Computed volume per atom and maximum atomic spin moment of crystals of two elements

We calculated the volume per atom and maximum atomic spin moment of 14 crystals of two elements with PBEsol in Quantum ESPRESSO. The table gives the values.

| crystal | structure | volume per atom (Å³) | max. spin moment of an atom (μB) |
|---|---|---|---|
| HfMn2 | P6_3/mmc | 13.51 | 0.645 |
| Nb2Co7 | C2/m | 11.68 | 1.114 |
| Co2Cu3 | Immm | 10.97 | 1.644 |
| Co2Ir | I4/mcm | 13.05 | 1.750 |
| CoNi | P4/mmm | 10.40 | 1.765 |
| Mn2S3 | R-3c | 14.32 | 1.811 |
| Co3Pd | Cu3Au type | 11.61 | 1.840 |
| Co11Pd3 | P3m1 | 11.50 | 1.846 |
| FeCo3 | R-3m | 10.58 | 2.311 |
| VF2 | fluorite | 10.97 | 2.373 |
| FeCo | Cmme | 10.91 | 2.493 |
| MnS2 | Fd-3m | 17.09 | 2.626 |
| Mn2Sn | P6_3/mmc | 15.22 | 2.958 |
| CrF2 | P2_1/c | 12.93 | 3.027 |

The volume per atom did not follow the maximum atomic spin moment in any clear way across these crystals. In this set, the maximum atomic spin moment was largest for CrF2, with 3.027 μB, and smallest for HfMn2, with 0.645 μB.